The following table gathers 7 films with (100) faces. For each of them, the mean nearest-neighbour distance and work function were obtained by calculation with PBEsol in the unnamed code.

```
crystal          crystal structure                     film  mean nearest-neighbour distance (Å)  work function (eV)
Hf4N3(100)                  I4/mmm                    4.5 Å                                2.209                2.70
La2GaCo2Si(100)                  –   8 Å, Ga at the surface                                2.450                3.25
AlCu3Pt4(100)               I4/mmm                    3.9 Å                                2.541                5.32
TiAl2Cu3(100)                    –  11 Å, Ti at the surface                                2.546                4.14
Nb8In(100)                  I4/mmm                    4.9 Å                                2.679                3.66
Ta8Pd(100)                  I4/mmm                    4.8 Å                                2.698                3.85
ThNi(100)                        –  14 Å, Th at the surface                                2.699                2.80
```

Of all the crystals in the table, AlCu3Pt4(100) has the largest work function, 5.32 eV, and Hf4N3(100) the smallest, 2.70 eV. One looks in vain here for a clear link between the work function and the mean nearest-neighbour distance.